# Formation energy and volume per atom for a set of crystals of space group Cm that contain tellurium

Listed below are 16 crystals of space group Cm that contain tellurium with their formation energy and volume per atom. These are calculated values, obtained with PET-OMat-S in UPET 0.3.1. The mean atomic mass follows from the formula alone and was not calculated.

\begin{tabular}{lrrr}
\hline
crystal & formation energy (eV/atom) & mean atomic mass (u) & volume per atom (Å³) \\
\hline
GeSb2Te2S2 & -0.09 & 91 & 30.93 \\
Mg6Te5S & -0.95 & 68 & 32.32 \\
Mg3Zn2CdTe6 & -0.67 & 90 & 33.10 \\
Cd3Pb2TeSe4 & -0.48 & 120 & 34.80 \\
MgZnCdPbTe4 & -0.48 & 115 & 35.93 \\
Cd4Te3Se & -0.49 & 114 & 34.70 \\
Cd3HgTe4 & -0.38 & 131 & 36.52 \\
Zn3CdHgTe5 & -0.40 & 115 & 32.18 \\
Hg2TeS & -0.12 & 140 & 31.76 \\
ZnBe2CdTe2Se2 & -0.52 & 76 & 24.44 \\
Ag4TeSeS4 & 0.01 & 77 & 20.28 \\
ZnBeTeS & -0.61 & 59 & 21.15 \\
Cd4Te2SeS & -0.52 & 102 & 32.01 \\
Cd5HgTe5S & -0.42 & 119 & 34.57 \\
GaGe2SbTe5 & -0.10 & 108 & 32.80 \\
Mn2TeS & -0.27 & 67 & 26.72 \\
\hline
\end{tabular}

There is a general tendency for the volume per atom to be larger where the mean atomic mass is higher. For Hg2TeS and Cd4Te3Se the tendency is reversed. The mean atomic mass is 140 u for Hg2TeS and 114 u for Cd4Te3Se, while the volume per atom is 31.76 Å³ and 34.70 Å³, so that the volume per atom of Hg2TeS is smaller despite its higher mean atomic mass. A further exception concerns GeSb2Te2S2 and Mg6Te5S: GeSb2Te2S2 has the higher mean atomic mass of the two (91 u against 68 u), yet its volume per atom is smaller than that of Mg6Te5S (30.93 Å³ against 32.32 Å³). Of the crystals in the table, Cd3HgTe4 has the largest volume per atom, at 36.52 Å³, and Ag4TeSeS4 has the smallest volume per atom, at 20.28 Å³.